Calculated maximum shift of a host atom, outward shift of the neighbours and defect formation energy of point defects in crystals that contain indium

The table lists the maximum shift of a host atom, outward shift of the neighbours and defect formation energy of 15 point defects in crystals that contain indium, calculated with MACE-MPA-0+D3(BJ) in MACE.

```
crystal      crystal structure                                                                                               defect  max. shift of a host atom (Å)  mean outward shift of neighbours (Å)  defect formation energy (eV)
In2O3                      R3m                                                            O vacancy (site 3 of 3), cell of 34 atoms                           0.37                                 0.234                          3.27
AlGaIn2P4                  I-4                                                                  In-on-Al antisite, cell of 32 atoms                           0.14                                 0.140                          0.97
Ga5InTe6                    Cm                                                    In-on-Ga antisite (site 2 of 5), cell of 36 atoms                           0.23                                 0.137                          0.31
LiInO2                  P4/nmm                         In-on-Li antisite, +1.5% biaxial strain in the (001) plane, cell of 32 atoms                           0.21                                 0.105                          2.26
In2SeS                   P-6m2  S-on-In antisite (next to 1 In and 3 S), +0.8% biaxial strain in the (0001) plane, cell of 32 atoms                           0.65                                 0.044                          2.38
Ga2InP3                 P6_3mc                                                    Ga-on-P antisite (next to 4 Ga), cell of 36 atoms                           0.05                                 0.041                          1.40
In4AsPN2                 I-42m                                                                   P-on-As antisite, cell of 32 atoms                           0.08                                -0.074                         -0.11
Li2AlInS4                  I-4                                                           Li vacancy (site 2 of 2), cell of 31 atoms                           0.10                                -0.094                          3.28
AlInO3                     R32                                                                  Al-on-In antisite, cell of 40 atoms                           0.25                                -0.178                         -3.33
AlGa2In3As6                 Cm                                                           Ga vacancy (site 2 of 2), cell of 35 atoms                           0.49                                -0.280                          2.56
Ga2In3As5                  R3m                                                           Ga vacancy (site 1 of 2), cell of 39 atoms                           0.52                                -0.288                          2.14
In6Se5S                     Cm                                                           Se vacancy (site 3 of 5), cell of 35 atoms                           0.43                                -0.370                          2.32
AlInSbP                   Pmm2                                                                          P vacancy, cell of 31 atoms                           0.72                                -0.405                          2.02
GaInAs2                  P-4m2                                                           In vacancy (site 1 of 2), cell of 23 atoms                           0.47                                -0.472                          2.40
Al2In2SbAs3                R3m                                                                         Sb vacancy, cell of 31 atoms                           0.70                                -0.603                          0.48
```

In this table, the maximum shift of a host atom and the defect formation energy show no clear relation. Separating the 3 crystals that contain sulfur from the rest gives mean defect formation energy values of 2.66 eV and 1.20 eV, respectively.

We consider neutral defects only. Their energies are computed for atoms exchanged with the pure elements.